**Crystals that contain carbon: calculated volume per atom and electron–phonon coupling constant**

The volume per atom and electron–phonon coupling constant given here for 10 crystals that contain carbon were obtained by calculation, with r2SCAN as the method and the unnamed code as the code.

| crystal | structure | volume per atom (Å³) | electron–phonon coupling λ |
|---|---|---|---|
| Ti4InSnC2 | P-6m2 | 14.944 | 0.214 |
| Hf3C2N | I4/mmm | 12.196 | 0.389 |
| ZrNb3Al2C2 | P3m1 | 15.162 | 0.389 |
| Ta6C5 | C2/m | 11.970 | 0.543 |
| TaNbC2 | P-3m1 | 11.791 | 0.633 |
| V3WSi2C2 | P3m1 | 11.627 | 0.690 |
| ZrTa3C4 | Cmmm | 11.521 | 0.781 |
| HfTiCO | P4/mmm | 10.962 | 0.791 |
| TaMoC2 | P-6 | 11.516 | 0.913 |
| NbC | NiAs type | 11.219 | 0.965 |

As a broad tendency, the crystals with a larger volume per atom are the ones with a smaller electron–phonon coupling constant, though not in every case. The comparison between ZrNb3Al2C2 and Ti4InSnC2 departs from this pattern, since ZrNb3Al2C2 has the larger volume per atom, 15.162 Å³ against 14.944 Å³, while its electron–phonon coupling constant is larger, 0.389 against 0.214. Of the crystals in the table, NbC has the largest electron–phonon coupling constant, at 0.965, and Ti4InSnC2 the smallest electron–phonon coupling constant, at 0.214.